Crystals of space group P-3m1: longitudinal speed of sound, shear modulus and effective electron mass

In VASP 6.6.1, with PBEsol, the longitudinal speed of sound, shear modulus and effective electron mass were calculated for 16 crystals of space group P-3m1, and the table reports the results.

```
crystal     longitudinal speed of sound (km/s)  shear modulus (GPa)  electron mass (mₑ)
BaSr2Ti3O9                               7.835               116.16                 0.5
Sr3ZrTi2O9                               7.758               104.91                 0.6
YScAl2O6                                 8.650                94.36                 0.4
YbYAl2O6                                 7.229                91.61                 0.4
LuScGa2O6                                6.744                83.61                 0.3
Y2O3                                     6.234                51.45                 0.8
Lu2O3                                    4.663                49.39                 0.4
K2BaMgP2O8                               6.143                49.22                 0.5
AlIn2F9                                  6.496                42.93                 0.5
CaMg2SbAs                                4.878                31.41                 0.5
SrAg2S2                                  4.204                26.54                 0.1
BaAg2S2                                  3.828                20.16                 0.2
Li6I3N                                   3.763                17.81                 0.4
Cs3BrCl2                                 2.668                 9.87                 0.4
Na2AgI3                                  2.752                 9.74                 0.2
Cs3Br2Cl                                 2.562                 9.50                 0.3
```

In general, a higher longitudinal speed of sound goes with a higher shear modulus in this table. Compare AlIn2F9 and Lu2O3. Although the longitudinal speed of sound of AlIn2F9 is higher (6.496 km/s against 4.663 km/s), its shear modulus (42.93 GPa) is lower than the 49.39 GPa of Lu2O3.

The 8 crystals that contain oxygen have a mean shear modulus of 80.09 GPa, the others one of 21.00 GPa. Of all entries, BaSr2Ti3O9 shows the highest shear modulus and Cs3Br2Cl the lowest, with 116.16 GPa and 9.50 GPa respectively.